# Table of crystals of space group F-43m with their computed formation energy and Fermi velocity

The table below lists 19 crystals of space group F-43m with their formation energy and Fermi velocity. All of these values come from PBEsol calculations run in GPAW 26.7.0.

```
crystal,formation energy (eV/atom),mean Fermi velocity (×10⁵ m/s)
MgZnAgSi,0.1286,9.28
Li2CdIr,-0.0173,5.48
MgCdAgSn,0.0066,10.53
LiMgAgSn,-0.2982,8.89
MnGaFeCo,-0.1451,1.13
CuAgPtSn,-0.1396,10.08
LiInCuAu,-0.2999,12.36
CoNi2W,0.0575,2.00
Zn2AgSn,0.1749,11.05
LuAlNiRe,-0.0330,3.96
CaLiPb2,-0.2879,6.14
Ag2HgSn,0.0987,9.81
CaLiAlAg,-0.1641,4.69
MnAlAgPt,-0.3138,6.30
LiInAgPd,-0.4035,10.62
GaCdAgPt,-0.1455,10.15
MnNiRhGe,-0.2596,3.50
Fe2NiSi,-0.3351,2.82
Zn2HgSn,0.1994,11.37
```

In this table there is no clear connection between the Fermi velocity and the formation energy.